### Calculated distance to the site's neighbours and density of states near the Fermi level for point defects in crystals that contain silicon

Below are the distance to the site's neighbours and density of states near the Fermi level of 10 point defects in crystals that contain silicon. The calculations used r2SCAN as implemented in VASP.

| crystal | crystal structure | defect | mean distance to neighbours (Å) | DOS within 0.4 eV of the Fermi level (states/eV per atom) |
|---|---|---|---|---|
| SiC | Cm | Al-doped, cell of 30 atoms | 1.9752 | 0.055 |
| Si7Sn3 | I-4m2 | 6.67% Al | 2.6114 | 0.125 |
| Si2GeC | P-4m2 | 12.5% Al | 2.0861 | 0.126 |
| Si2Ge3Sn2C | Pmm2 | 25% Ga | 2.1509 | 0.139 |
| WSi2 | I4/mmm | Ni-doped, cell of 27 atoms | 2.5921 | 0.153 |
| Si2Ge2C | R3m | Bi-doped, cell of 30 atoms | 2.6319 | 0.177 |
| CoPtSi2 | Pmc2_1 | 12.5% Au | 2.6633 | 0.225 |
| TiNbSi4 | F222 | 25% Zr | 2.8992 | 0.263 |
| TaNbSi4 | P2 | 8.33% Al | 2.8609 | 0.274 |
| ZrHfTi2Si4 | Pm | 25% In | 2.8098 | 0.468 |

There is a tendency for the distance to the site's neighbours to be larger when the density of states near the Fermi level is higher. Si2Ge3Sn2C with 25% Ga and Si7Sn3 with 6.67% Al run counter to this tendency. The density of states near the Fermi level of Si2Ge3Sn2C with 25% Ga (0.139 states/eV per atom) exceeds that of Si7Sn3 with 6.67% Al (0.125 states/eV per atom), whereas the distance to the site's neighbours of Si2Ge3Sn2C with 25% Ga (2.1509 Å) is smaller than that of Si7Sn3 with 6.67% Al (2.6114 Å). ZrHfTi2Si4 with 25% In and TiNbSi4 with 25% Zr also go against the tendency. With 0.468 states/eV per atom, ZrHfTi2Si4 with 25% In has a higher density of states near the Fermi level than TiNbSi4 with 25% Zr with 0.263 states/eV per atom. Its distance to the site's neighbours is nevertheless smaller: 2.8098 Å against 2.8992 Å. Of all entries, ZrHfTi2Si4 with 25% In has the highest density of states near the Fermi level (0.468 states/eV per atom) and Al-doped SiC the lowest density of states near the Fermi level (0.055 states/eV per atom).